Shear modulus, formation energy and Poisson's ratio of crystals of space group P2_1/m

Using MACE 0.3.16 with MACE-MPA-0, we calculated the shear modulus, formation energy and Poisson's ratio for 11 crystals of space group P2_1/m. The table shows what came out.

```
crystal	shear modulus (GPa)	formation energy (eV/atom)	Poisson's ratio
ZrHfPdP	51.6	-0.958	0.347
HfTiSiGe	88.4	-0.706	0.251
NiPdSi2	66.5	-0.518	0.316
MnZnPd4	45.7	-0.360	0.350
ZrHfCuP	81.9	-0.817	0.279
Re2SbS2	45.1	-0.179	0.267
CuAg	30.2	0.081	0.362
NiCuAgSn	26.9	-0.008	0.377
Y2Si2O7	57.9	-3.383	0.266
NiPtSiGe	56.9	-0.494	0.328
GeSn2N4	34.7	0.140	0.385
```

On the whole, the formation energy goes down as the shear modulus goes up: where the shear modulus is higher, the formation energy tends to be lower. Not every pair fits. HfTiSiGe has a shear modulus of 88.4 GPa and Y2Si2O7 one of 57.9 GPa, so the shear modulus of HfTiSiGe is higher, but the formation energy of HfTiSiGe is higher: -0.706 eV/atom, compared with -3.383 eV/atom for Y2Si2O7. Of the crystals in the table, GeSn2N4 has the highest formation energy, at 0.140 eV/atom, and Y2Si2O7 has the lowest formation energy, at -3.383 eV/atom.